### A comparison of densities for crystals that contain lanthanum

The 10 crystals that contain lanthanum in the table below are compared by their densities, which were computed with VASP at the PBEsol level. The mean atomic mass in the table is not a result of the calculations, since it follows directly from the chemical formula.

| crystal | mean atomic mass (u) | density (g/cm³) |
|---|---|---|
| La2ScTl9 (P-3m1) | 180.18 | 11.3 |
| La3Ce (Cu3Au type) | 139.21 | 7.5 |
| La2BiO2 (I4/mmm) | 103.76 | 7.5 |
| CsLaPb2O6 (P4/mmm) | 78.22 | 8.4 |
| LaAgSO (P3m1) | 73.71 | 5.7 |
| LaCo2B2 (I4/mmm) | 55.68 | 7.2 |
| La3Y3TaNbO14 (P1) | 53.70 | 6.5 |
| CaLa2SnO6 (P2_1/c) | 53.26 | 6.2 |
| La2ZrZnO6 (R-3) | 53.04 | 6.7 |
| KLaZr2O6 (Amm2) | 45.64 | 5.4 |

Crystals with a higher mean atomic mass tend to have a higher density as well, although this is a general tendency and not a strict rule. One exception can be seen when comparing LaAgSO with La2ZrZnO6. Although LaAgSO has the higher mean atomic mass (73.71 u against 53.04 u), its density of 5.7 g/cm³ is lower than that of La2ZrZnO6, which is 6.7 g/cm³.

Density is the mean atomic mass divided by the volume per atom, so heavier atoms can be offset by a larger volume. This is what happens for LaAgSO: its volume per atom is 21.377 Å³, compared with 13.098 Å³ for La2ZrZnO6, which makes it the less dense of the two even though its atoms are heavier. The two ends of the range of density are La2ScTl9, with the highest density of 11.3 g/cm³, and KLaZr2O6, with the lowest density of 5.4 g/cm³.